Listed below are 11 point defects in crystals that contain scandium, each with its distance to the site's neighbours, substitution energy, maximum gap near the Fermi level and change in volume per atom as calculated with PBE in the unnamed plane-wave code.

```
crystal    crystal structure                      defect  mean distance to neighbours (Å)  substitution energy (eV)  max. gap near the Fermi level (eV)  change in volume (%)
Y2ScInN4               I-4m2   C-doped, cell of 32 atoms                           2.4032                      3.35                               0.479                   0.7
YSc5In2N8                R3m   C-doped, cell of 48 atoms                           2.2937                      3.23                               0.600                   0.5
ScInO3                   R3c  Pb-doped, cell of 40 atoms                           2.3744                      2.18                               1.374                   1.4
YScTa2O8                  P2  Zr-doped, cell of 48 atoms                           2.1551                      1.80                               4.110                   0.2
ScTaPb2O6               Amm2  Sb-doped, cell of 30 atoms                           2.0455                      1.79                               2.470                  -0.5
Sc4In3N7                C2/m  Cd-doped, cell of 28 atoms                           2.4071                      1.56                               1.395                   0.4
Sc3InN4                 C2/m  Sn-doped, cell of 48 atoms                           2.2559                      0.42                               0.829                  -0.3
ScAlN2                 P-3m1  Ti-doped, cell of 48 atoms                           2.1338                      0.07                               0.212                  -0.9
YSc2In2N5                R3m  Zr-doped, cell of 40 atoms                           2.2893                      0.02                               1.046                  -1.0
ScInN2                P4/mmm   O-doped, cell of 32 atoms                           2.3652                     -2.60                               0.258                   0.3
YScInN3                 Imm2  Ti-doped, cell of 54 atoms                           2.2489                     -3.26                               1.174                  -0.9
```

Between Ti-doped YScInN3 and C-doped Y2ScInN4 lies the full spread in substitution energy, from -3.26 eV to 3.35 eV. Broadly, the change in volume per atom and the substitution energy move in the same direction: the larger the one, the higher the other, with some exceptions. For O-doped ScInN2, the change in volume per atom of 0.3 % exceeds the -0.5 % of Sb-doped ScTaPb2O6, yet its substitution energy is lower, -2.60 eV against 1.79 eV, contrary to the trend.

All defects considered here are neutral, with energies given for atoms exchanged with the pure elements.